The table lists the effective hole mass and band gap of 7 crystals of four elements, calculated with PBE in SIESTA.

```
crystal	structure	hole mass (mₑ)	band gap (eV)
Al2CuAgSe4	I-4	0.44	1.08
Cs3BiSbBr9	P3m1	1.51	2.32
SrZrAl6O12	C2	2.62	3.13
Y2ScInN4	Cm	0.53	0.95
ZrZnB2O6	R-3	1.34	4.03
CaPtB2O6	R-3	2.31	2.16
LaScAl2O6	P4/mmm	0.85	1.94
```

A larger band gap mostly goes with a larger effective hole mass. ZrZnB2O6 departs from this trend: its band gap of 4.03 eV exceeds the 2.16 eV of CaPtB2O6, yet its effective hole mass of 1.34 mₑ is smaller than the 2.31 mₑ of CaPtB2O6. Averaged over the 4 crystals that contain oxygen, the band gap is 2.81 eV. The remaining crystals average 1.45 eV.